# Crystals that contain tin, minimum optical phonon frequency, elastic constant C13 and mean nearest-neighbour distance

For 17 crystals that contain tin I ran MACE-MPA-0 calculations in MACE to get the minimum optical phonon frequency, elastic constant C13 and mean nearest-neighbour distance. The values are in the table.

<table>
<tr><th>crystal</th><th>min. optical phonon at Γ (cm⁻¹)</th><th>C13 (GPa)</th><th>mean nearest-neighbour distance (Å)</th></tr>
<tr><td>TiCu2SnO6 (R3)</td><td>89</td><td>96.6</td><td>1.9772</td></tr>
<tr><td>ZrHfSn2O6 (R3m)</td><td>61</td><td>71.3</td><td>2.0886</td></tr>
<tr><td>CuSnO2 (P4/nmm)</td><td>33</td><td>37.2</td><td>2.1130</td></tr>
<tr><td>TaSnC2 (P-4m2)</td><td>88</td><td>92.5</td><td>2.1294</td></tr>
<tr><td>BaSc2SnO6 (R3)</td><td>93</td><td>72.4</td><td>2.1362</td></tr>
<tr><td>Sr2ZrSnO6 (P4/m)</td><td>38</td><td>86.9</td><td>2.1982</td></tr>
<tr><td>CaCu2SnSe4 (I-4)</td><td>49</td><td>42.1</td><td>2.5194</td></tr>
<tr><td>Ni3Cu3Sn2 (R3m)</td><td>47</td><td>80.8</td><td>2.5736</td></tr>
<tr><td>Ni3AuSn2 (P-3m1)</td><td>66</td><td>93.1</td><td>2.6245</td></tr>
<tr><td>CuPtSn2 (P-3m1)</td><td>88</td><td>55.8</td><td>2.6917</td></tr>
<tr><td>Ge5Sn2Pb3 (I-4m2)</td><td>27</td><td>29.2</td><td>2.7037</td></tr>
<tr><td>HoOs2Sn2 (I4/mmm)</td><td>31</td><td>133.5</td><td>2.7677</td></tr>
<tr><td>Au3Pd3Sn2 (P-6m2)</td><td>14</td><td>101.2</td><td>2.9031</td></tr>
<tr><td>Zr3Mn3Sn2 (P-6m2)</td><td>24</td><td>40.9</td><td>2.9053</td></tr>
<tr><td>InAu6Sn (P-6m2)</td><td>22</td><td>89.6</td><td>2.9211</td></tr>
<tr><td>SiSnSb2 (P4/mmm)</td><td>26</td><td>52.2</td><td>3.0776</td></tr>
<tr><td>SrInSn (P6_3/mmc)</td><td>32</td><td>20.8</td><td>3.0816</td></tr>
</table>

I get the lowest minimum optical phonon frequency for Au3Pd3Sn2 (14 cm⁻¹) and the highest minimum optical phonon frequency for BaSc2SnO6 (93 cm⁻¹). On the whole the minimum optical phonon frequency falls as the mean nearest-neighbour distance rises, with some exceptions. Compare CuPtSn2 and CuSnO2. The mean nearest-neighbour distance of CuPtSn2 is larger (2.6917 Å against 2.1130 Å), and still its minimum optical phonon frequency is higher (88 cm⁻¹ against 33 cm⁻¹). The mean nearest-neighbour distance hardly separates CuSnO2 from BaSc2SnO6 (2.1130 Å against 2.1362 Å), while the minimum optical phonon frequency does: 33 cm⁻¹ against 93 cm⁻¹. Not all of these crystals are known to be makeable. Calculations like these cannot settle that, and some exist only on paper.